## Minimum direct gap and mean nearest-neighbour distance of crystals of space group P2_1/c: Calculated Values

The table lists the minimum direct gap and mean nearest-neighbour distance of 15 crystals of space group P2_1/c, calculated with PBEsol in VASP.

| crystal | minimum direct gap (eV) | mean nearest-neighbour distance (Å) |
|---|---|---|
| CsHSO4 | 5.6 | 1.570 |
| LiBeN | 2.8 | 1.768 |
| SnO2 | 0.6 | 1.990 |
| KHSO4 | 5.7 | 1.515 |
| GeO2 | 3.1 | 1.744 |
| IrP2 | 1.6 | 2.256 |
| ScNbO4 | 2.4 | 1.985 |
| ZrSnO4 | 2.6 | 2.072 |
| MgTi2P2O10 | 3.4 | 1.627 |
| CaLa2TiO6 | 3.3 | 2.079 |
| Sc2ZnSiO6 | 4.3 | 1.871 |
| K5SnAs3 | 0.6 | 3.019 |
| LiTaO3 | 4.0 | 1.918 |
| RuSbTe | 0.8 | 2.603 |
| RbHSO4 | 5.6 | 1.539 |

The largest mean nearest-neighbour distance in the table belongs to K5SnAs3, at 3.019 Å, and the smallest to KHSO4, at 1.515 Å. As the minimum direct gap increases, the mean nearest-neighbour distance mostly decreases. Compare CaLa2TiO6 with ScNbO4: the minimum direct gap is 3.3 eV against 2.4 eV, while the mean nearest-neighbour distance is 2.079 Å against 1.985 Å, so CaLa2TiO6 has the larger mean nearest-neighbour distance despite the larger minimum direct gap. In the series KHSO4 1.515 Å, RbHSO4 1.539 Å, CsHSO4 1.570 Å, one element moves down a group, and the mean nearest-neighbour distance rises at each step.